### Table of calculated net spin moment per atom and density of states near the Fermi level for films that contain cobalt

Listed below are the net spin moment per atom and density of states near the Fermi level of 6 films that contain cobalt, as calculated with HISS using the unnamed plane-wave code. The geometries were not relaxed in these calculations but had been optimized earlier with PBEsol.

| crystal | crystal structure | film | net moment per atom (μB) | DOS within 0.2 eV of the Fermi level (states/eV per atom) |
|---|---|---|---|---|
| Mn2GaCo(110) | F-43m | 6.0 Å | 2.33 | 0.19 |
| Al4Co3Ni2Ru3(100) | P2/m | 6.1 Å | 0.69 | 0.21 |
| Co3Ir2(0001) | – | 10 Å, Ir at the surface | 1.22 | 0.25 |
| Al3Co3Cu3Ir(11-20) | – | 8 Å, Co at the surface | 0.57 | 0.26 |
| Fe2Co3(0001) | – | 10 Å, Fe at the surface | 2.29 | 0.28 |
| Co3Rh2(0001) | – | 10 Å, Rh at the surface | 1.34 | 0.28 |

For the crystals in the table, the density of states near the Fermi level gives no clear indication of the net spin moment per atom.